The table lists the maximum shift of a host atom and defect formation energy of 11 point defects in crystals that contain cadmium, calculated with PBEsol in the unnamed plane-wave code.

| crystal | crystal structure | defect | max. shift of a host atom (Å) | defect formation energy (eV) |
|---|---|---|---|---|
| ZnCd5Te5S | P3m1 | S-on-Te antisite (site 2 of 5), cell of 36 atoms | 0.24 | -0.14 |
| ZnCdTeSe | Cm | Zn-on-Cd antisite (site 2 of 3), cell of 24 atoms | 0.17 | -0.02 |
| Cd2SeS | I-42d | Se-on-S antisite, cell of 40 atoms | 0.09 | 0.17 |
| LiZn3CdPt3 | P-4m2 | Zn vacancy (next to 4 Cd, 4 Pt and 4 Zn), cell of 31 atoms | 0.27 | 0.70 |
| Cd3SeS2 | P3m1 | Ne interstitial, cell of 55 atoms | 0.11 | 0.93 |
| Mg2Cd2Te3Se | Pmmm | Se vacancy, cell of 31 atoms | 0.27 | 2.23 |
| Cd3TeSe2 | Cmc2_1 | Se-on-Cd antisite (next to 3 Se and 1 Te), cell of 36 atoms | 0.21 | 2.39 |
| Cd5HgS6 | P3m1 | S vacancy (site 1 of 6), cell of 35 atoms | 0.69 | 2.77 |
| Zn2CdO3 | Cmc2_1 | Cd interstitial, cell of 25 atoms | 1.93 | 3.18 |
| CdO | rock salt | O interstitial, cell of 33 atoms | 0.70 | 3.68 |
| Mg2ZnCdO4 | P4/mmm | O vacancy (next to 2 Cd and 4 Mg), cell of 31 atoms | 0.64 | 4.05 |

Across the table, defect formation energy and maximum shift of a host atom largely rise together. Compare the Ne interstitial in Cd3SeS2 and the S-on-Te antisite in ZnCd5Te5S: defect formation energy 0.93 eV and -0.14 eV, maximum shift of a host atom 0.11 Å and 0.24 Å. Despite the higher defect formation energy, the Ne interstitial in Cd3SeS2 has the smaller maximum shift of a host atom. The Se-on-Cd antisite in Cd3TeSe2 and the Zn vacancy in LiZn3CdPt3 also depart from the trend. The defect formation energy of the Se-on-Cd antisite in Cd3TeSe2 is higher, 2.39 eV compared with 0.70 eV, but its maximum shift of a host atom of 0.21 Å is smaller than the 0.27 Å of the Zn vacancy in LiZn3CdPt3. Of the entries, 3 contain oxygen. Their mean maximum shift of a host atom is 1.09 Å, compared with 0.26 Å for the remainder. The maximum shift of a host atom ranges from 0.09 Å for the Se-on-S antisite in Cd2SeS to 1.93 Å for the Cd interstitial in Zn2CdO3. The energies refer to neutral defects and to atoms taken from or given to the pure elements.